# Computed values of minimum direct gaps for crystals that contain germanium

The following table gives the calculated minimum direct gaps of 7 crystals that contain germanium. The calculations were carried out with WC in Elk 10.4.9. The geometries had been obtained in advance by relaxation with r2SCAN. Unlike the other quantities, the mean atomic mass follows from the formula and is not a calculated result.

```
crystal      structure  minimum direct gap (eV)  mean atomic mass (u)
GeC        zinc blende                      3.3                  42.3
MgGeN2            R-3m                      2.9                  31.2
GeO2            rutile                      1.7                  34.9
Ca2Ge     antifluorite                      0.5                  50.9
Si2GeC           I-42d                      0.5                  35.2
GeTe          P6_3/mmc                      0.3                 100.1
Ru4Si3Ge            R3                      0.3                  70.1
```

The minimum direct gap and the mean atomic mass are broadly related in the opposite sense, a larger minimum direct gap usually going with a lower mean atomic mass. The tendency does not hold for GeC and GeO2. Here GeC has the larger minimum direct gap (3.3 eV, against 1.7 eV for GeO2), but its mean atomic mass, 42.3 u, is higher than the 34.9 u found for GeO2.